A comparison of substitution energy, change in volume per atom and distance to the site's neighbours for fluorine-doped crystals that contain nitrogen

This table gives calculated values of the substitution energy, change in volume per atom and distance to the site's neighbours for 9 fluorine-doped crystals that contain nitrogen, with every calculation done in VASP 6.6.1 at the PBEsol level.

```
crystal,crystal structure,defect,substitution energy (eV),change in volume (%),mean distance to neighbours (Å)
Hf2SN2,P6_3/mmc,"F-doped, cell of 30 atoms",-0.86,-0.05,2.94
Nb2N,P-31m,"F-doped, cell of 27 atoms",2.76,1.23,2.24
Ti8N5,P-4m2,"F-doped, cell of 26 atoms",0.81,1.08,2.20
ZrHfN2,P4/mmm,"F-doped, cell of 32 atoms",0.77,1.20,2.45
NaNO2,Imm2,"F-doped, cell of 32 atoms",-0.09,0.63,1.89
TaNbN,P31m,"F-doped, cell of 27 atoms",3.07,1.37,2.25
Re2N,P6_3/mmc,"F-doped, cell of 24 atoms",1.33,1.93,2.32
Zr3HfCN3,P3m1,"F-doped, cell of 32 atoms",-2.70,0.17,2.40
TaN,NiAs type,"F-doped, −1.5% biaxial strain in the (0001) plane, cell of 36 atoms",1.39,0.94,2.31
```

At 3.07 eV, the substitution energy of F-doped TaNbN is the highest in the table, whereas F-doped Zr3HfCN3 has the lowest substitution energy, with -2.70 eV. The change in volume per atom and the substitution energy appear to be linked, since a larger change in volume per atom generally comes with a higher substitution energy in this set. F-doped ZrHfN2 does not follow this trend, however: its change in volume per atom is larger than that of F-doped TaN (1.20 % against 0.94 %), yet its substitution energy, 0.77 eV, is lower than the 1.39 eV of F-doped TaN. This is not the only exception, as the values for F-doped Re2N and F-doped Nb2N show too: at 1.93 %, the change in volume per atom of F-doped Re2N is larger than the 1.23 % of F-doped Nb2N, but the substitution energy of F-doped Re2N, 1.33 eV, is lower than the 2.76 eV of F-doped Nb2N.

Here the defects are neutral, with energies calculated for the exchange of atoms with the pure elements.